Listed here are the minimum direct gap, mean nearest-neighbour distance, layer spacing and interlayer binding energy of 8 sheets that contain selenium, each value calculated with LDA in GPAW 26.7.0.

<table>
<tr><th>crystal</th><th>form</th><th>minimum direct gap (eV)</th><th>mean nearest-neighbour distance (Å)</th><th>layer spacing (Å)</th><th>binding energy of the two layers (J/m²)</th></tr>
<tr><td>Bi2Te2Se</td><td>turned 180°, Te over Bi</td><td>0.549</td><td>3.016</td><td>9.9750</td><td>0.260</td></tr>
<tr><td>BiAsTeSe2</td><td>parallel, Te over Bi</td><td>0.541</td><td>2.800</td><td>9.6425</td><td>0.233</td></tr>
<tr><td>GaInSe2</td><td>parallel, Se over In</td><td>1.141</td><td>2.529</td><td>7.9925</td><td>0.161</td></tr>
<tr><td>GaSe</td><td>turned 180°, Se over Ga</td><td>1.641</td><td>2.429</td><td>7.8906</td><td>0.144</td></tr>
<tr><td>MoSe2</td><td>turned 180°, Se over Se</td><td>1.629</td><td>2.498</td><td>7.0551</td><td>0.091</td></tr>
<tr><td>WSeS</td><td>turned 180°, S over Se</td><td>1.242</td><td>2.426</td><td>6.9080</td><td>0.087</td></tr>
<tr><td>HfSeS</td><td>turned 180°, S over S</td><td>1.389</td><td>2.552</td><td>5.9590</td><td>0.170</td></tr>
<tr><td>GeSe</td><td>parallel, Ge over Se</td><td>1.855</td><td>2.508</td><td>5.2184</td><td>0.087</td></tr>
</table>

- In this table the largest mean nearest-neighbour distance belongs to Bi2Te2Se, with 3.016 Å, and the smallest mean nearest-neighbour distance to WSeS, with 2.426 Å.
- The interlayer binding energy tends to grow with the mean nearest-neighbour distance, with some exceptions.
- One deviation concerns GeSe and GaSe: with 2.508 Å against 2.429 Å, GeSe has the larger mean nearest-neighbour distance, yet its interlayer binding energy, 0.087 J/m², is lower than the 0.144 J/m² of GaSe.
- With a mean nearest-neighbour distance of 2.529 Å for GaInSe2 and 2.508 Å for GeSe, the two are close in mean nearest-neighbour distance. Their interlayer binding energy, however, is 0.161 J/m² and 0.087 J/m².